# Computed surface energy and mean nearest-neighbour distance for films with (10-10) faces

The following table gives calculated surface energy and mean nearest-neighbour distance for 12 films with (10-10) faces. The calculations used MACE-MPA-0 and were carried out in MACE 0.3.16.

| crystal | crystal structure | film | surface energy (J/m²) | mean nearest-neighbour distance (Å) |
|---|---|---|---|---|
| Hf(10-10) | hcp | 8.2 Å | 1.82 | 3.02 |
| Sc2In(10-10) | P6_3/mmc | 8.6 Å | 1.25 | 2.98 |
| LiCd(10-10) | R-3m | 5.2 Å | 0.55 | 2.90 |
| Ti(10-10) | P6/mmm | 14.5 Å | 2.28 | 2.64 |
| Cu5W(10-10) | P6_322 | 11.6 Å | 2.07 | 2.55 |
| MgZnSe2(10-10) | R-3m | 7.7 Å | 0.50 | 2.49 |
| Pt2B(10-10) | P6_3/mmc | 5.1 Å | 1.00 | 2.07 |
| WN(10-10) | wurtzite | 10.0 Å | 1.82 | 2.01 |
| AlInO3(10-10) | P6_3/mmc | 11.4 Å | 0.91 | 1.93 |
| VGaC2(10-10) | P6_3mc | 14.3 Å | 1.46 | 1.90 |
| GaN(10-10) | wurtzite | 5.6 Å | 1.38 | 1.86 |
| SiO2(10-10) | R32 | 4.6 Å | 1.06 | 1.62 |

The mean nearest-neighbour distance spans a range from 1.62 Å for SiO2(10-10) up to 3.02 Å for Hf(10-10). Comparing the mean nearest-neighbour distance column with the surface energy column, we find no clear pattern between the two.